**Computed effective hole mass and minimum direct gap for crystals that contain magnesium**

Listed below are 10 crystals that contain magnesium together with their effective hole mass and minimum direct gap, as calculated with PBE+D3(BJ) using VASP 6.6.1. Structural relaxation preceded these calculations and was performed with PBEsol. Unlike the other columns, the mean atomic mass is obtained from the formula rather than from the calculations.

| crystal | structure | hole mass (mₑ) | mean atomic mass (u) | minimum direct gap (eV) |
|---|---|---|---|---|
| MgCd2HgTe4 | Cm | 0.2 | 120.01 | 0.752 |
| MgZn3TeS3 | P3m1 | 0.3 | 55.53 | 0.410 |
| Mg5TeS4 | R3m | 0.4 | 37.74 | 1.215 |
| MgZn2CdS4 | P3m1 | 0.5 | 49.46 | 1.923 |
| MgZn2CdO4 | R3m | 0.6 | 41.43 | 0.568 |
| MgZnO2 | Cm | 0.9 | 30.42 | 1.972 |
| Mg2SiSnN4 | I-4 | 1.1 | 31.43 | 2.473 |
| MgAg2SiS4 | I-4 | 1.1 | 49.55 | 2.012 |
| MgZnSi2O6 | R3 | 2.2 | 24.18 | 4.797 |
| Mg7PbTe2Se6 | Amm2 | 2.3 | 69.15 | 2.041 |

With 2.3 mₑ, the effective hole mass of Mg7PbTe2Se6 is the largest in the table. That of MgCd2HgTe4, 0.2 mₑ, is the smallest. A crystal with a larger effective hole mass usually also has a larger minimum direct gap, with some exceptions. The trend does not hold for MgZn2CdO4 and Mg5TeS4. Although the effective hole mass of MgZn2CdO4 is larger, at 0.6 mₑ compared with 0.4 mₑ, its minimum direct gap is smaller: 0.568 eV against 1.215 eV. The mean effective hole mass is 0.4 mₑ among the 3 crystals that contain cadmium and 1.2 mₑ among the others.